# Calculated band gaps, crystals of 5 elements

The band gaps given here for 14 crystals of 5 elements came from HSE06@PBE calculations run in GPAW 26.7.0. Before these calculations, all structures were relaxed with PBEsol. Mean atomic masses were taken from the formulas, not from the calculations.

| crystal | mean atomic mass (u) | band gap (eV) |
|---|---|---|
| Cs4NaLiSb2Cl12 (I4/mmm) | 62 | 1.7 |
| AlGa3SbAsP2 (Pmm2) | 62 | 1.2 |
| KBaNbPbO6 (F-43m) | 57 | 3.2 |
| LaYTaNbO8 (P2) | 52 | 5.5 |
| BaSrZrSnO6 (P4_2/mmc) | 53 | 5.4 |
| BaSrHfPbO6 (Pmmm) | 71 | 3.3 |
| Cs3RbIBrCl2 (P4/mmm) | 95 | 5.2 |
| Na4Ag4Te2SeS (I4mm) | 74 | 1.0 |
| BaGaBCl2O3 (P6_3/m) | 42 | 5.9 |
| AlIn4SbAs2P2 (C2) | 82 | 1.0 |
| BaSrHfPbO6 (F-43m) | 71 | 4.2 |
| CaHf2ZnO4F4 (Cm) | 50 | 5.9 |
| KBaHfNbO6 (F-43m) | 54 | 4.3 |
| Na2Ga2SiGe3O12 (P1) | 31 | 5.0 |

A larger band gap tended to go with a lower mean atomic mass in this table. An example that did not follow was Cs3RbIBrCl2 against Cs4NaLiSb2Cl12. The band gap was 5.2 eV for Cs3RbIBrCl2 and 1.7 eV for Cs4NaLiSb2Cl12, yet the mean atomic mass of Cs3RbIBrCl2 (95 u) was higher than that of Cs4NaLiSb2Cl12 (62 u).

Likewise, LaYTaNbO8 had a larger band gap than Na2Ga2SiGe3O12, 5.5 eV compared with 5.0 eV. Its mean atomic mass, at 52 u, was nevertheless higher than the 31 u recorded for Na2Ga2SiGe3O12. Averaged over the 3 crystals that contain antimony, the band gap was 1.3 eV. For the remaining crystals the mean was 4.4 eV.